The table below lists distance to the site's neighbours, maximum gap near the Fermi level and substitution energy for 6 point defects in crystals that contain tellurium, all calculated with PBE+D3(BJ) in VASP.

```
crystal,crystal structure,defect,mean distance to neighbours (Å),max. gap near the Fermi level (eV),substitution energy (eV)
MnBi2Te4,R-3m,"Pb-doped, cell of 28 atoms",3.13,0.482,-0.3
WMoTeS3,P3m1,"I-doped, cell of 24 atoms",2.76,0.278,0.8
WMo3TeS7,P3m1,"Sc-doped, cell of 36 atoms",2.67,0.296,-0.1
GaIn3Te2Se2,P3m1,"Al-doped, cell of 32 atoms",2.53,0.245,-0.2
Mo2TeSe2S,P3m1,"P-doped, cell of 36 atoms",2.44,0.250,0.1
Sb2TeSeS,R3m,"Si-doped, cell of 35 atoms",2.20,0.251,0.3
```

Pb-doped MnBi2Te4 has the largest maximum gap near the Fermi level here (0.482 eV), and Al-doped GaIn3Te2Se2 the smallest (0.245 eV). Crystals with a larger distance to the site's neighbours mostly have a larger maximum gap near the Fermi level as well, though not in every case. Not every crystal follows the trend. For Al-doped GaIn3Te2Se2 the distance to the site's neighbours is 2.53 Å, larger than the 2.20 Å of Si-doped Sb2TeSeS, and still its maximum gap near the Fermi level (0.245 eV) is smaller than that of Si-doped Sb2TeSeS (0.251 eV). Mean maximum gap near the Fermi level: 0.249 eV for the 3 crystals that contain selenium, 0.352 eV for all the others. Energies refer to neutral defects, with atoms exchanged with the pure elements.